### Point defects in crystals that contain nickel and their calculated change in volume per atom and distance to the site's neighbours

The following table contains change in volume per atom and distance to the site's neighbours for 11 point defects in crystals that contain nickel. The values were calculated with SevenNet at the SevenNet-l3i5 level.

| crystal | crystal structure | defect | change in volume (%) | mean distance to neighbours (Å) |
|---|---|---|---|---|
| Zr3Ni3Sb4 | I-43d | Au-doped, cell of 40 atoms | 2.0 | 2.8242 |
| Al3CoNi | R3m | 25% Zn | 2.6 | 2.6769 |
| Co2NiCu3 | P-3m1 | 25% Pd | 3.3 | 2.6234 |
| MnFe2Ni7Pd2 | Pm | 14.3% Al | 2.2 | 2.6050 |
| NiIrGe | P4/nmm | 25% Co | 0.0 | 2.5935 |
| TiCo2NiSi2 | Pmc2_1 | 25% Al | 1.8 | 2.5847 |
| CoNiSi4 | P4/mmm | 6.25% Ge | 0.9 | 2.5819 |
| VNi2 | Immm | 11.1% Nb, −0.5% biaxial strain in the (100) plane | 1.8 | 2.5656 |
| MnFe2Ni5 | Cmmm | 12.5% Al | -0.1 | 2.5462 |
| CoNiCu | P3m1 | 25% Li | -0.8 | 2.5265 |
| Co3NiSi8 | Pmmm | Cu-doped, cell of 24 atoms | 1.8 | 2.4134 |

- Where the distance to the site's neighbours is larger, the change in volume per atom is, as a rule, larger too.
- An exception is formed by NiIrGe with 25% Co and VNi2 with 11.1% Nb: the distance to the site's neighbours of NiIrGe with 25% Co (2.5935 Å) is larger than that of VNi2 with 11.1% Nb (2.5656 Å), yet its change in volume per atom (0.0 %) is smaller than that of VNi2 with 11.1% Nb (1.8 %).
- The largest change in volume per atom in the table is found for Co2NiCu3 with 25% Pd (3.3 %), the smallest for CoNiCu with 25% Li (-0.8 %).